**Computed formation energy, volume per atom and band gap for crystals of space group Cmmm that contain oxygen**

We calculated the formation energy, volume per atom and band gap of 7 crystals of space group Cmmm that contain oxygen with r2SCAN+D3(BJ)-ATM in the unnamed plane-wave code, and the results are listed below. Keep in mind that these calculations say nothing about whether every crystal here can be made, and some are known only on paper.

```
crystal    formation energy (eV/atom)  volume per atom (Å³)  band gap (eV)
SrCaHf2O6                       −3.65                 13.27          4.279
ZrHfO4                          −3.75                 12.66          4.218
TiIrO4                          −2.08                 10.55          0.000
HfTiO4                          −3.53                 11.42          2.551
SrCaZr2O6                       −3.58                 13.50          3.849
SrCaTi2O6                       −3.47                 11.52          2.313
Sc2TaNbO8                       −3.39                 11.81          2.729
```

Looking down the formation energy column, the largest value belongs to TiIrO4 (−2.08 eV/atom) and the smallest to ZrHfO4 (−3.75 eV/atom). On the whole, crystals with a higher formation energy have a smaller band gap, though not every pair follows this. Not all crystals follow this pattern. The formation energy is higher for SrCaHf2O6 (−3.65 eV/atom) than for ZrHfO4 (−3.75 eV/atom), whereas the band gap of SrCaHf2O6 (4.279 eV) is larger than that of ZrHfO4 (4.218 eV). The mean formation energy is −3.03 eV/atom among the 3 crystals that contain titanium, compared with −3.59 eV/atom among the rest.